The following table gives the calculated mean nearest-neighbour distance, minimum direct gap and electron affinity of 7 sheets that contain gallium. The calculations were carried out with rev-vdW-DF2 in VASP 6.6.1.

| crystal | form | mean nearest-neighbour distance (Å) | minimum direct gap (eV) | electron affinity (eV) |
|---|---|---|---|---|
| GaInS3 | single layer | 2.35 | 2.00 | 5.0 |
| GaS | 3 layers | 2.35 | 1.76 | 4.2 |
| GaBi2SbTe6 | 2 layers | 2.91 | 0.46 | 4.9 |
| GaSBr | single layer | 2.46 | 1.52 | 5.1 |
| Ga2Se5 | 2 layers | 2.45 | 1.44 | 4.2 |
| Ga3In3Se4S2 | single layer | 2.50 | 1.64 | 4.6 |
| GaSe | parallel, Se over Ga | 2.47 | 1.41 | 4.3 |

As a rule, though not without exceptions, the crystals with the larger minimum direct gaps are those with the smaller mean nearest-neighbour distances. An exception is provided by Ga3In3Se4S2 and Ga2Se5. The minimum direct gap is larger for Ga3In3Se4S2, at 1.64 eV compared with 1.44 eV, yet the mean nearest-neighbour distance of Ga3In3Se4S2 is larger, at 2.50 Å compared with 2.45 Å.